**Computed density of states near the Fermi level and surface energy for films with (100) faces**

The density of states near the Fermi level and surface energy of 10 films with (100) faces were computed with PBEsol. The unnamed code was used for all runs, and the table shows the results.

| crystal | crystal structure | film | DOS within 0.2 eV of the Fermi level (states/eV per atom) | surface energy (J/m²) |
|---|---|---|---|---|
| Ag2Mo3(100) | C2/m | 6.8 Å | 1.072 | 3.04 |
| Ta8Pd(100) | I4/mmm | 14.4 Å | 0.975 | 3.38 |
| Ta2Si(100) | I4/mcm | 9.2 Å | 0.866 | 3.39 |
| YRu2P2(100) | I4/mmm | 8.0 Å | 0.566 | 2.15 |
| CoPtSi2(100) | Pmn2_1 | 5.1 Å | 0.507 | 2.12 |
| YGa3Pt(100) | I-4m2 | 8.1 Å | 0.470 | 1.34 |
| ZrPtSi2(100) | Pmn2_1 | 4.1 Å | 0.457 | 1.48 |
| MgNi2P(100) | Pnma | 12.8 Å | 0.409 | 1.64 |
| RuB2(100) | Pmmn | 8.6 Å | 0.289 | 2.90 |
| TiWO4(100) | Pmma | 5.9 Å | 0.179 | 1.07 |

The density of states near the Fermi level ranges from 0.179 states/eV per atom for TiWO4(100) to 1.072 states/eV per atom for Ag2Mo3(100). In general, a higher surface energy goes with a higher density of states near the Fermi level. RuB2(100) and YGa3Pt(100) go against this. RuB2(100) has a higher surface energy (2.90 J/m² against 1.34 J/m²), yet its density of states near the Fermi level is lower (0.289 states/eV per atom against 0.470 states/eV per atom).